# Computed volume per atom, density and lattice parameter c for a set of crystals of space group P4/mmm that contain molybdenum

For 6 crystals of space group P4/mmm that contain molybdenum I computed the volume per atom, density and lattice parameter c with r2SCAN+rVV10 in the unnamed plane-wave code. The table gives the results. Unlike the other columns, the mean atomic mass follows directly from the formula.

```
crystal,volume per atom (Å³),mean atomic mass (u),density (g/cm³),c (Å)
Ti3Ru2Mo,14.7,74,8.307,9.362
Ti3Rh2Mo,14.9,74,8.269,9.254
Ta3WMo2,16.6,153,15.358,9.629
Ti3Ni2Mo,14.0,59,7.034,8.772
AlRh2Mo,13.7,82,9.927,6.931
Ti3Cu2Mo,14.7,61,6.919,8.873
```

Most crystals with a higher density also have a higher mean atomic mass. Compared with Ti3Cu2Mo, Ti3Ni2Mo has a higher density (7.034 g/cm³ against 6.919 g/cm³) and still a mean atomic mass that is lower (59 u against 61 u).